For 15 films with (10-11) faces we compute the surface energy and mean nearest-neighbour distance with EAM in LAMMPS. The table gives the values.

```
crystal          crystal structure    film  surface energy (J/m²)  mean nearest-neighbour distance (Å)
Al4Ag(10-11)                  R-3m  10.0 Å                    1.1                                 2.78
Ag6Au7(10-11)                 R-3m   9.3 Å                    0.9                                 2.73
Ni(10-11)                     R-3m  10.5 Å                    1.5                                 2.48
Pd2Pt3(10-11)                 R-3m   7.1 Å                    2.2                                 2.64
Ni3Au2(10-11)                 R-3m   4.7 Å                    1.4                                 2.48
Cu3Pd2(10-11)                 R-3m   9.3 Å                    1.7                                 2.55
Pd4Mo(10-11)                  R-3m   9.5 Å                    1.8                                 2.67
Al3Ni2(10-11)                 R-3m   4.7 Å                    1.7                                 2.47
Co2Ni2Cu(10-11)               R-3m   8.5 Å                    2.1                                 2.45
AgAu(10-11)                   R-3m   7.5 Å                    1.0                                 2.77
Ag2Au(10-11)             CdI2 type   7.2 Å                    0.9                                 2.81
AlAu4(10-11)                  R-3m  10.3 Å                    1.1                                 2.77
AlAg(10-11)                   R-3m  10.2 Å                    1.1                                 2.80
Zr(10-11)                      hcp  12.1 Å                    1.3                                 3.16
Ag2Pd7(10-11)                P-31m  10.6 Å                    1.6                                 2.70
```

Sorting by surface energy, we find that the mean nearest-neighbour distance mostly falls as the surface energy rises. Zr(10-11) departs from this tendency. Its surface energy is higher than that of Ag6Au7(10-11) (1.3 J/m² against 0.9 J/m²), but its mean nearest-neighbour distance is larger (3.16 Å against 2.73 Å). Zr(10-11) has the largest mean nearest-neighbour distance in the table (3.16 Å), and Co2Ni2Cu(10-11) has the smallest mean nearest-neighbour distance (2.45 Å).